### Table of net spin moment per atom and work function for films that contain aluminium

For 11 films that contain aluminium we calculated the net spin moment per atom and work function with PBE, using the unnamed plane-wave code, and the results are collected in the following table.

```
crystal	crystal structure	film	net moment per atom (μB)	work function (eV)
KEuAl2Au2(010)	Cm	7.3 Å	1.192	2.853
Y5Mn5Al3Pb2(100)	–	10 Å, Pb at the surface	0.853	3.638
Y5Mn5Al3Ga2(100)	–	10 Å, Ga at the surface	0.891	3.653
Ti2AlGa(110)	–	8 Å, Ga at the surface	0.115	3.936
Mn4Al2PbSb(100)	–	10 Å, Pb at the surface	1.396	4.131
Ti2AlHg(110)	–	8 Å, Hg at the surface	0.087	4.149
AlCoRu(001)	–	8 Å, Ru at the surface	0.951	4.419
Mn2AlB2(100)	Cmmm	7.2 Å	0.637	4.479
Mn2AlGa(110)	Pmmm	6.5 Å	1.375	4.547
MnAl2Ni(110)	P4/mmm	5.9 Å	0.741	4.661
Al2Fe3Ni5(101)	–	10 Å, Al at the surface	0.997	4.706
```

Sorting by net spin moment per atom leaves the work function without a clear pattern.